### Crystals of space group Pmn2_1 that contain oxygen: computed minimum direct gaps

We calculated the minimum direct gaps of 10 crystals of space group Pmn2_1 that contain oxygen. The method was HSEsol, and the program was VASP. The results are in the table. Before these calculations, the structures were relaxed with PBE. We did not calculate the mean atomic mass. We read it off the chemical formula.

```
crystal  mean atomic mass (u)  minimum direct gap (eV)
Li3PO4                   14.5                      7.7
Li3TaO4                  33.2                      6.9
Li3AsO4                  20.0                      6.1
Li3VO4                   17.0                      5.6
HfTiO4                   48.4                      5.1
ZrTiO4                   33.8                      3.6
TiSiO4                   23.3                      3.1
Li3BiO4                  36.7                      2.8
GeSnO4                   42.6                      2.4
WSnO5                    54.6                      2.4
```

The mean minimum direct gap was 5.8 eV for the 5 crystals that contain lithium. It was 3.3 eV for all other crystals. Minimum direct gap and mean atomic mass tended to move in opposite directions. A larger minimum direct gap usually came with a lower mean atomic mass.

Li3TaO4 went against this. Its minimum direct gap was larger than that of Li3VO4 (6.9 eV against 5.6 eV). Yet its mean atomic mass was higher: 33.2 u against 17.0 u. HfTiO4 was another exception. Its minimum direct gap was larger than that of TiSiO4 (5.1 eV against 3.1 eV). Yet its mean atomic mass was higher than that of TiSiO4 (48.4 u against 23.3 u).